We calculated formation energy and mean nearest-neighbour distance for 10 crystals of two elements with PW91 in VASP, and the results are collected in the table below.

```
crystal    structure  formation energy (eV/atom)  mean nearest-neighbour distance (Å)
HfW2     cubic Laves                     -0.1751                               2.8513
TiAg           P-3m1                      0.0357                               2.8396
WMo2          I4/mmm                     -0.0063                               2.7490
RuMo         WC type                      0.0552                               2.7430
NbGa3         I4/mmm                     -0.2895                               2.7055
Li2Au            R3m                     -0.2840                               2.6830
Nb3Al          Pm-3n                     -0.1888                               2.6742
MgCu2    cubic Laves                     -0.1596                               2.6344
HfN        rock salt                     -1.7964                               2.2691
NbN      zinc blende                     -0.6967                               2.0629
```

Sorting by formation energy mostly sorts by mean nearest-neighbour distance as well: crystals with a higher formation energy generally show a larger mean nearest-neighbour distance. The trend breaks for RuMo and HfW2. With 0.0552 eV/atom against -0.1751 eV/atom, the formation energy of RuMo is higher, while its mean nearest-neighbour distance of 2.7430 Å is smaller than the 2.8513 Å of HfW2.

MgCu2 and NbGa3 do not follow the trend either. The formation energy of MgCu2 is higher (-0.1596 eV/atom versus -0.2895 eV/atom), while its mean nearest-neighbour distance is smaller (2.6344 Å versus 2.7055 Å for NbGa3). For mean nearest-neighbour distance, the range runs from 2.0629 Å for NbN up to 2.8513 Å for HfW2.